# Energy above the bulk, band gap and layer spacing of sheets that contain bismuth

This screening covered 10 sheets that contain bismuth. Their energy above the bulk, band gap and layer spacing were computed with LDA in VASP 6.6.1 and are collected in the table.

```
crystal        form  energy above the bulk (J/m²)  band gap (eV)  layer spacing (Å)
SnBiSbS4   2 layers                          0.21           0.36             12.276
BiSbS3     2 layers                          0.22           0.44              8.945
Bi2Te2S    3 layers                          0.27           0.34              9.717
Bi2Se3     2 layers                          0.27           0.37              9.338
Bi2Te3     2 layers                          0.28           0.43             10.313
BiSbSe3    2 layers                          0.29           0.26              9.282
GeBi2Te4   2 layers                          0.30           0.48             13.502
BiSbTe2Se  3 layers                          0.30           0.24              9.763
PbBi2Te4   2 layers                          0.31           0.49             13.729
AgBiAsCl   4 layers                          0.78           0.00              7.100
```

The highest energy above the bulk in the table, 0.78 J/m², is found for AgBiAsCl. At the other end, SnBiSbS4 has the lowest energy above the bulk, 0.21 J/m². Across the table, the energy above the bulk does not follow the band gap in any obvious way.